Table of calculated effective electron mass, maximum zone-centre phonon frequency without LO shift and minimum direct gap: crystals that contain carbon

This table gives calculated values, not measured ones: the effective electron mass, maximum zone-centre phonon frequency without LO shift and minimum direct gap of 20 crystals that contain carbon, obtained with PBEsol in VASP.

| crystal | electron mass (mₑ) | max. phonon at Γ, no LO shift (cm⁻¹) | minimum direct gap (eV) |
|---|---|---|---|
| CO2 (P6_222) | 1.17 | 1243.30 | 6.287 |
| SiCO4 (P2_1) | 0.59 | 1222.56 | 6.269 |
| Cs2LiIrC6N6 (Fm-3m) | 0.55 | 2224.00 | 5.599 |
| SiC2N4 (Pn-3m) | 1.22 | 2454.89 | 4.226 |
| BaZnC2O6 (R-3m) | 0.64 | 1417.19 | 3.101 |
| Si3CO8 (C2/m) | 0.72 | 975.20 | 3.079 |
| Mg2C3 (Pnnm) | 0.45 | 1744.43 | 2.596 |
| MgBeC4 (Cmmm) | 0.39 | 1956.24 | 2.381 |
| Si5SnC6 (P31m) | 0.39 | 861.51 | 2.296 |
| ZnSiCS (P3m1) | 0.36 | 685.14 | 2.172 |
| Cs2PdC2 (P-3m1) | 0.44 | 1823.67 | 1.692 |
| Sc2H2C (I-4m2) | 2.04 | 1655.85 | 1.521 |
| Si7GeC8 (F-43m) | 0.31 | 819.81 | 1.329 |
| Hf2Si3C5 (P3m1) | 0.73 | 876.56 | 1.244 |
| YInCO (P6_3mc) | 0.27 | 561.19 | 1.128 |
| TiSi2C3 (P6_3mc) | 0.91 | 853.39 | 1.097 |
| Ga2CS (R3m) | 0.31 | 621.28 | 1.083 |
| Al2TeC (I-42d) | 0.29 | 721.89 | 0.607 |
| Al4SeCN2 (I-42m) | 0.20 | 801.09 | 0.370 |
| Sc3C2F (P-3m1) | 0.27 | 640.96 | 0.335 |

A larger minimum direct gap tends to go with a higher maximum zone-centre phonon frequency without LO shift in this table. SiCO4 departs from this tendency: its minimum direct gap is larger than that of MgBeC4 (6.269 eV against 2.381 eV), yet its maximum zone-centre phonon frequency without LO shift is lower (1222.56 cm⁻¹ against 1956.24 cm⁻¹). For the 3 crystals that contain nitrogen, the mean maximum zone-centre phonon frequency without LO shift comes to 1826.66 cm⁻¹. The remaining crystals average 1098.83 cm⁻¹. SiC2N4 has the highest maximum zone-centre phonon frequency without LO shift in the table, at 2454.89 cm⁻¹, and YInCO the lowest, at 561.19 cm⁻¹.